### Table: ionisation energy, electron affinity and minimum direct gap of sheets that contain oxygen

The table below lists the ionisation energy, electron affinity and minimum direct gap of 12 sheets that contain oxygen, all calculated with HSE06@PBE in GPAW 26.7.0. The calculations started from structures already relaxed with PBE+D3(BJ).

```
crystal           form  ionisation energy (eV)  electron affinity (eV)  minimum direct gap (eV)
ZnSn2O3       2 layers                    4.81                   2.968                     1.91
WMoO4         2 layers                    6.73                   4.977                     2.32
YIO           2 layers                    6.85                   2.223                     4.86
AlHO2         2 layers                    7.05                   0.991                     6.05
LiPH2O2       2 layers                    7.45                   0.671                     6.79
Si2CO2        3 layers                    7.94                   3.983                     4.05
Hg2SiO4   single layer                    7.98                   3.498                     4.58
PtO2          5 layers                    8.08                   5.226                     3.44
In2Cd2O5      2 layers                    8.87                   7.079                     1.84
CdMoTeO6      2 layers                    8.95                   4.442                     4.66
HfO2          2 layers                    9.10                   2.550                     6.77
Nb2O5     single layer                   10.43                   5.616                     4.84
```

Crystals with a larger electron affinity mostly had a smaller minimum direct gap. One case ran the other way: Nb2O5, with the larger electron affinity (5.616 eV against 2.968 eV for ZnSn2O3), had a minimum direct gap of 4.84 eV, larger than the 1.91 eV of ZnSn2O3. The largest electron affinity in the table was found for In2Cd2O5, at 7.079 eV. The smallest electron affinity was that of LiPH2O2, at 0.671 eV.